Calculated mean nearest-neighbour distance and work function of films with (10-11) faces

This step of the workflow collects the mean nearest-neighbour distance and work function of 8 films with (10-11) faces, each calculated with PBE using Quantum ESPRESSO 7.5.

```
crystal           crystal structure                     film  mean nearest-neighbour distance (Å)  work function (eV)
La3Ga4Pd2(10-11)                  –   9 Å, Pd at the surface                                 2.71                3.44
Li2La3Ga4(10-11)                  –   9 Å, Li at the surface                                 2.79                2.84
Mg5Zn(10-11)                      –  11 Å, Zn at the surface                                 2.99                3.75
Zr(10-11)                         –  10 Å, Zr at the surface                                 3.07                3.84
LiMg5(10-11)                      –  11 Å, Li at the surface                                 3.11                3.54
Bi(10-11)                      R-3m                   18.9 Å                                 3.13                4.24
Mg(10-11)                         –  11 Å, Mg at the surface                                 3.14                3.61
In(10-11)                      R-3m                    5.8 Å                                 3.26                3.96
```

At 4.24 eV, the work function of Bi(10-11) is the largest in this set, while Li2La3Ga4(10-11) has the smallest work function, 2.84 eV. As a general tendency, the work function and the mean nearest-neighbour distance rise together: crystals whose work function is larger usually have a larger mean nearest-neighbour distance. LiMg5(10-11) and Mg5Zn(10-11) are one counterexample. The work function of Mg5Zn(10-11) (3.75 eV) is larger than that of LiMg5(10-11) (3.54 eV), but the mean nearest-neighbour distance of Mg5Zn(10-11) (2.99 Å) is smaller than that of LiMg5(10-11) (3.11 Å). A further exception concerns Zr(10-11) and Mg(10-11). Zr(10-11) has the larger work function of the two (3.84 eV against 3.61 eV), yet its mean nearest-neighbour distance of 3.07 Å is smaller than the 3.14 Å of Mg(10-11).